This table reports the maximum atomic spin moment and band gap on the k-point mesh of 11 crystals of space group C2/c, calculated with r2SCAN using VASP. Before these calculations, the structures had been relaxed with PBE+U. Zero stands for any gap under 0.1 eV. Mean atomic masses were obtained from the formulas and are not outputs of the calculations.

| crystal | max. spin moment of an atom (μB) | gap on the k-point mesh (eV) | mean atomic mass (u) |
|---|---|---|---|
| Cs3RbFe2O5 | 3.85 | 2.3 | 61.4 |
| SrInCoF7 | 2.75 | 1.9 | 39.4 |
| Cs2ZnCo2O4 | 2.53 | 1.3 | 57.0 |
| Rb2Mn2NiO4 | 4.36 | 1.1 | 44.8 |
| MnBiO2F2 | 3.77 | 1.0 | 55.7 |
| RbNaCoO2 | 2.57 | 0.8 | 39.9 |
| Li4NiBiO6 | 0.89 | 0.8 | 32.6 |
| VAgW2O8 | 1.79 | 0.5 | 54.5 |
| NaMn2SnF9 | 3.82 | 0.4 | 32.5 |
| Mg2TiFe3O8 | 4.11 | 0.0 | 28.0 |
| CoRhPb3O6 | 2.71 | 0.0 | 79.9 |

The smallest maximum atomic spin moment is found for Li4NiBiO6 (0.89 μB), the largest maximum atomic spin moment for Rb2Mn2NiO4 (4.36 μB). For these entries, knowing the mean atomic mass does not allow the maximum atomic spin moment to be judged in any clear way. Averaged over the 3 entries that contain manganese, the maximum atomic spin moment is 3.98 μB, whereas the remaining crystals average 2.65 μB. The crystals Li4NiBiO6 and NaMn2SnF9 have almost the same mean atomic mass, 32.6 u and 32.5 u, but clearly different values of maximum atomic spin moment, 0.89 μB and 3.82 μB.